Below you'll find shear modulus, Debye temperature, density and elastic constant C12 of 9 crystals of space group P4/mmm that contain oxygen, as calculated with SevenNet-l3i5+D3(BJ) in SevenNet.

| crystal | shear modulus (GPa) | elastic Debye temperature (K) | density (g/cm³) | C12 (GPa) |
|---|---|---|---|---|
| NaLiTa2O6 | 101.9 | 566 | 6.547 | 73.8 |
| Ba2TaAlO6 | 101.8 | 521 | 7.369 | 102.0 |
| BaCaSn2O6 | 84.8 | 512 | 6.146 | 87.0 |
| RbNaTa2O6 | 104.5 | 535 | 7.314 | 80.2 |
| TaAlPb2O6 | 99.7 | 460 | 9.653 | 106.3 |
| Ca2TiSiO6 | 119.3 | 826 | 4.019 | 101.4 |
| KNaTa2O6 | 107.9 | 565 | 6.813 | 75.2 |
| TiSnPb2O6 | 85.2 | 443 | 8.627 | 95.1 |
| NaSn2BiO6 | 71.7 | 447 | 7.075 | 82.6 |

There is a tendency for density and Debye temperature to move in opposite directions: where the density is higher, the Debye temperature is usually lower. An exception shows up with Ba2TaAlO6, whose density of 7.369 g/cm³ is higher than that of NaSn2BiO6 (7.075 g/cm³). Its Debye temperature, 521 K, is nonetheless higher than the 447 K of NaSn2BiO6. TaAlPb2O6 has the highest density here (9.653 g/cm³), and Ca2TiSiO6 the lowest (4.019 g/cm³).

These results say nothing about whether all the crystals can be made, and some of them exist only on paper.